**Computed minimum direct gaps for crystals of three elements**

For 10 crystals of three elements, we calculated the minimum direct gaps with HSE06, using VASP 6.6.1. The results are collected in the table below. We used structures that had previously been relaxed with PBE. The mean atomic mass listed alongside is simply derived from each formula.

| crystal | structure | mean atomic mass (u) | minimum direct gap (eV) |
|---|---|---|---|
| CdPbSe2 | R-3m | 119 | 1.307 |
| LiGaTe2 | R3m | 83 | 0.224 |
| K2IBr | P4/mmm | 71 | 4.394 |
| ZrHfO4 | Cmmm | 56 | 5.219 |
| Ge2SnN4 | R3m | 46 | 1.958 |
| HfSiO4 | Pmma | 45 | 5.826 |
| GeSiC2 | R3m | 31 | 2.938 |
| SiGeO4 | Cc | 27 | 6.110 |
| CaTiO3 | R3m | 27 | 4.592 |
| LiAlO2 | P6_3/mmc | 16 | 5.471 |

- Of all the entries, SiGeO4 reaches the largest minimum direct gap (6.110 eV), while LiGaTe2 has the smallest minimum direct gap (0.224 eV).
- Broadly, where the minimum direct gap is larger, the mean atomic mass is lower.
- One exception is given by ZrHfO4 and GeSiC2: the minimum direct gap is larger for ZrHfO4 (5.219 eV) than for GeSiC2 (2.938 eV), while the mean atomic mass is higher for ZrHfO4 (56 u) than for GeSiC2 (31 u).
- Splitting the table, we find a mean minimum direct gap of 5.444 eV for the 5 crystals that contain oxygen and of 2.164 eV for all others.